## Worked example with molybdenum vacancies in crystals that contain carbon: maximum shift of a host atom, outward shift of the neighbours and defect formation energy

In this example, VASP 6.6.1 and r2SCAN were used to calculate the maximum shift of a host atom, outward shift of the neighbours and defect formation energy for 10 molybdenum vacancies in crystals that contain carbon, and the results are collected in the table below.

\begin{tabular}{lrrrrr}
\hline
crystal & crystal structure & defect & max. shift of a host atom (Å) & mean outward shift of neighbours (Å) & defect formation energy (eV) \\
\hline
TiMoC2 & R-3m & Mo vacancy, cell of 27 atoms & 0.1 & 0.021 & 4.0 \\
GaMo2C & P6\_3/mmc & Mo vacancy, cell of 31 atoms & 0.1 & -0.089 & 1.1 \\
MoSiC2 & P3m1 & Mo vacancy (site 1 of 2), cell of 31 atoms & 0.1 & 0.049 & 3.3 \\
TaWMo2C4 & P3m1 & Mo vacancy (site 2 of 2), cell of 31 atoms & 0.1 & 0.114 & 5.7 \\
MoSi4C5 & P3m1 & Mo vacancy, cell of 39 atoms & 0.2 & 0.126 & 2.5 \\
Ta2Mo2CN3 & P3m1 & Mo vacancy (next to 6 N), cell of 31 atoms & 0.2 & 0.021 & 1.4 \\
MoSi3C4 & P3m1 & Mo vacancy, cell of 31 atoms & 0.2 & 0.133 & 2.4 \\
TaMoC2 & P-6m2 & Mo vacancy, cell of 35 atoms & 0.2 & 0.176 & 5.7 \\
MoSi2C3 & P3m1 & Mo vacancy (site 1 of 2), cell of 47 atoms & 0.2 & 0.138 & 2.8 \\
NbMoC2 & Pmm2 & Mo vacancy, cell of 31 atoms & 0.2 & 0.183 & 4.8 \\
\hline
\end{tabular}

As a general pattern, the outward shift of the neighbours tends to be larger where the maximum shift of a host atom is larger. Some crystals may not follow it. Exceptions do occur, such as the Mo vacancy in Ta2Mo2CN3 compared with the Mo vacancy in TaWMo2C4. With 0.2 Å against 0.1 Å, the Mo vacancy in Ta2Mo2CN3 has the larger maximum shift of a host atom, but its outward shift of the neighbours (0.021 Å) is smaller than that of the Mo vacancy in TaWMo2C4 (0.114 Å). Among these crystals, the Mo vacancy in NbMoC2 has the largest outward shift of the neighbours (0.183 Å). The smallest value, −0.089 Å, is found for the Mo vacancy in GaMo2C.